### Bismuth-doped crystals that contain arsenic: change in volume per atom, distance to the site's neighbours and substitution energy

Using the unnamed code with PBEsol, change in volume per atom, distance to the site's neighbours and substitution energy were computed for 12 bismuth-doped crystals that contain arsenic, and these values make up the table below.

| crystal | crystal structure | defect | change in volume (%) | mean distance to neighbours (Å) | substitution energy (eV) |
|---|---|---|---|---|---|
| CdGeAs2 | I-42d | Bi-doped, cell of 40 atoms | 2.23 | 2.751 | 1.1 |
| ZnSnAs2 | I-42d | Bi-doped, cell of 32 atoms | 1.13 | 2.776 | 1.0 |
| AlGa2As3 | Imm2 | Bi-doped, +0.75% biaxial strain in the (001) plane, cell of 30 atoms | 1.44 | 2.658 | 1.1 |
| Sr2As | I4/mmm | Bi-doped, cell of 30 atoms | 1.92 | 3.449 | 0.4 |
| Cs4CdAsP | R3m | Bi-doped, cell of 28 atoms | -0.31 | 2.639 | 0.6 |
| As | R-3m | Bi-doped, cell of 32 atoms | 2.41 | 2.758 | 0.3 |
| SrNiCuAs2 | I-4m2 | Bi-doped, cell of 25 atoms | 3.58 | 2.672 | 1.0 |
| AlAs | zinc blende | Bi-doped, cell of 54 atoms | 1.26 | 2.641 | 1.5 |
| BeCdGe2As4 | I-4 | Bi-doped, cell of 40 atoms | 2.18 | 2.813 | 1.9 |
| ZnGeAs2 | I-42d | Bi-doped, cell of 32 atoms | 2.78 | 2.745 | 1.2 |
| Al2Ga4Sb5As | P3m1 | Bi-doped, cell of 48 atoms | 0.41 | 2.696 | 0.5 |
| MgSnAsP | I2_12_12_1 | Bi-doped, cell of 32 atoms | 1.14 | 2.737 | 1.2 |

The substitution energy ranges from 0.3 eV for Bi-doped As up to 1.9 eV for Bi-doped BeCdGe2As4. No clear connection between distance to the site's neighbours and substitution energy can be read from these values. For Bi-doped CdGeAs2 the distance to the site's neighbours is 2.751 Å, for Bi-doped As it is 2.758 Å, nearly equal. Their substitution energy, however, is 1.1 eV and 0.3 eV respectively. Averaged over the 3 crystals that contain germanium, the substitution energy comes to 1.4 eV, compared with 0.8 eV for the rest. All defects here are neutral. Their energies refer to atoms exchanged with the pure elements.